## A survey of effective electron mass and band gap in crystals that contain oxygen

The table below lists the calculated effective electron mass and band gap of 7 crystals that contain oxygen, obtained with BLYP in Quantum ESPRESSO. The geometries were taken from an earlier relaxation carried out with PBEsol. The mean atomic mass in the table requires no calculation, since it follows from the formula.

```
crystal    structure  electron mass (mₑ)  mean atomic mass (u)  band gap (eV)
HfTiSn2O8        P-1               1.077                 49.31           2.14
Mg2SiO4       spinel               0.405                 20.10           5.31
TiSiSn2O8        P-1               1.294                 36.78           1.93
NbAsO5        P4/nmm               0.484                 35.40           3.42
ZnTeO4         F-43m               0.280                 42.83           1.70
ZrSO           P-4m2               1.139                 46.43           1.40
NbPO5         P4/nmm               1.787                 29.12           3.36
```

Of all entries, Mg2SiO4 shows the largest band gap, 5.31 eV, and ZrSO the smallest, 1.40 eV. Broadly, crystals with a larger band gap tend to have a lower mean atomic mass. HfTiSn2O8 does not fit this tendency: its band gap is larger than that of ZnTeO4 (2.14 eV against 1.70 eV), yet its mean atomic mass is higher (49.31 u against 42.83 u).